# On the maximum atomic spin moment and band gap of crystals that contain oxygen

For 8 crystals that contain oxygen, the maximum atomic spin moment and band gap were calculated in PySCF 2.15.1 with PBE, and the table collects the results. The structures had been relaxed beforehand with PBEsol. The mean atomic mass was not a calculated result but followed from the formula.

```
crystal	mean atomic mass (u)	max. spin moment of an atom (μB)	band gap (eV)
MnH4Cl2O2 (C2/m)	17.99	4.832	2.0
Gd2O3 (P6/mmm)	72.50	7.009	1.4
Gd2O3 (P-4m2)	72.50	6.991	1.3
CoH4Cl2O2 (C2/m)	18.43	2.609	0.7
Sr2VSbO6 (P4/mmm)	44.39	1.634	0.0
Mn2CoO3 (P-3m1)	36.13	4.495	0.0
PrClO (P4/nmm)	64.12	2.169	0.0
FeH4Cl2O2 (C2/m)	18.09	3.689	0.0
```

Crystals with a larger band gap mostly had a larger maximum atomic spin moment as well. This did not hold for CoH4Cl2O2 and Mn2CoO3. CoH4Cl2O2 had a larger band gap (0.7 eV, against 0.0 eV for Mn2CoO3), and yet its maximum atomic spin moment was smaller: 2.609 μB against 4.495 μB.